### Maximum zone-centre phonon frequency without LO shift, mean nearest-neighbour distance and minimum optical phonon frequency of crystals of three elements

The table holds calculated maximum zone-centre phonon frequency without LO shift, mean nearest-neighbour distance and minimum optical phonon frequency. It covers 12 crystals of three elements. The calculations used SevenNet-l3i5 in SevenNet 0.13.0. Unlike the other columns, the mean atomic mass follows from the formula.

\begin{tabular}{lrrrrr}
\hline
crystal & structure & max. phonon at Γ, no LO shift (cm⁻¹) & mean nearest-neighbour distance (Å) & min. optical phonon at Γ (cm⁻¹) & mean atomic mass (u) \\
\hline
HfTiO4 & I-4m2 & 646 & 1.998 & -125.59 & 48.39 \\
CrCuF4 & Cmmm & 473 & 2.004 & 59.75 & 31.92 \\
ZrTiO4 & Cmmm & 752 & 2.010 & -203.40 & 33.85 \\
CdCu2O3 & P3m1 & 448 & 2.014 & 32.84 & 47.92 \\
HfNbF6 & Fm-3m & 561 & 2.044 & 35.44 & 48.17 \\
HfSn3O8 & C2/m & 735 & 2.091 & 99.28 & 55.22 \\
Ca3ZnO4 & Pmm2 & 493 & 2.185 & -160.56 & 31.20 \\
Hf2CN & R-3m & 606 & 2.260 & 104.66 & 95.75 \\
Mg2InN & R-3m & 408 & 2.441 & 47.86 & 44.36 \\
Al6As5P & P3m1 & 414 & 2.451 & 43.45 & 47.29 \\
FeCo6Pt & P4/mmm & 260 & 2.472 & 68.82 & 75.57 \\
Co3Ni3Cu2 & P-4m2 & 283 & 2.489 & 137.36 & 60.00 \\
\hline
\end{tabular}

The largest mean nearest-neighbour distance belongs to Co3Ni3Cu2, at 2.489 Å. The smallest mean nearest-neighbour distance belongs to HfTiO4, at 1.998 Å. There is a negative tendency. Where the maximum zone-centre phonon frequency without LO shift is higher, the mean nearest-neighbour distance is mostly smaller. Compare HfSn3O8 and CrCuF4. The maximum zone-centre phonon frequency without LO shift of HfSn3O8 is higher: 735 cm⁻¹ against 473 cm⁻¹. But its mean nearest-neighbour distance is larger: 2.091 Å against 2.004 Å.

A frequency listed with a minus sign is imaginary. The structure with such a mode is not stable in this form.